This table holds mean nearest-neighbour distance and transverse speed of sound for 7 crystals that contain hafnium, each obtained from PBE calculations run in CP2K 2026.2.

```
crystal     structure  mean nearest-neighbour distance (Å)  transverse speed of sound (km/s)
ScHfN2         P4/mmm                                 2.25                              4.45
HfTiN2         P4/mmm                                 2.20                              4.15
ZrHfN2         P4/mmm                                 2.28                              3.83
HfN         NiAs type                                 2.27                              3.55
HfTiCo4Ge4       Cmmm                                 2.43                              2.74
HfRu        CsCl type                                 2.81                              2.66
ZrHf          WC type                                 3.17                              2.18
```

The mean nearest-neighbour distance and the transverse speed of sound tend to move in opposite directions across the table. ScHfN2 and HfTiN2 go against this: ScHfN2 has the larger mean nearest-neighbour distance (2.25 Å against 2.20 Å), yet its transverse speed of sound is higher, 4.45 km/s against 4.15 km/s. ZrHf has the largest mean nearest-neighbour distance in the table, 3.17 Å, and HfTiN2 the smallest, 2.20 Å.